Calculated density of states near the Fermi level and maximum atomic spin moment of crystals of space group P6_3/mmc

This table collects our PBEsol results for the density of states near the Fermi level and maximum atomic spin moment of 9 crystals of space group P6_3/mmc. We run all calculations in Quantum ESPRESSO.

```json
[
  {"crystal": "NiPd3", "DOS within 0.2 eV of the Fermi level (states/eV per atom)": 1.860, "max. spin moment of an atom (μB)": 0.946},
  {"crystal": "CoRu2", "DOS within 0.2 eV of the Fermi level (states/eV per atom)": 0.982, "max. spin moment of an atom (μB)": 1.192},
  {"crystal": "FeAs", "DOS within 0.2 eV of the Fermi level (states/eV per atom)": 1.286, "max. spin moment of an atom (μB)": 1.659},
  {"crystal": "FeMoSn", "DOS within 0.2 eV of the Fermi level (states/eV per atom)": 0.797, "max. spin moment of an atom (μB)": 2.146},
  {"crystal": "InFeO3", "DOS within 0.2 eV of the Fermi level (states/eV per atom)": 0.757, "max. spin moment of an atom (μB)": 2.281},
  {"crystal": "MnCoGe", "DOS within 0.2 eV of the Fermi level (states/eV per atom)": 0.770, "max. spin moment of an atom (μB)": 2.498},
  {"crystal": "Fe2Pd", "DOS within 0.2 eV of the Fermi level (states/eV per atom)": 1.099, "max. spin moment of an atom (μB)": 2.900},
  {"crystal": "YFeO3", "DOS within 0.2 eV of the Fermi level (states/eV per atom)": 0.494, "max. spin moment of an atom (μB)": 3.147},
  {"crystal": "CsCrCl3", "DOS within 0.2 eV of the Fermi level (states/eV per atom)": 0.542, "max. spin moment of an atom (μB)": 3.386}
]
```

The density of states near the Fermi level tends to fall as the maximum atomic spin moment rises: where the maximum atomic spin moment is larger, the density of states near the Fermi level is mostly lower. Fe2Pd and FeMoSn go against this tendency. The maximum atomic spin moment of Fe2Pd is larger (2.900 μB against 2.146 μB), yet its density of states near the Fermi level is higher (1.099 states/eV per atom against 0.797 states/eV per atom).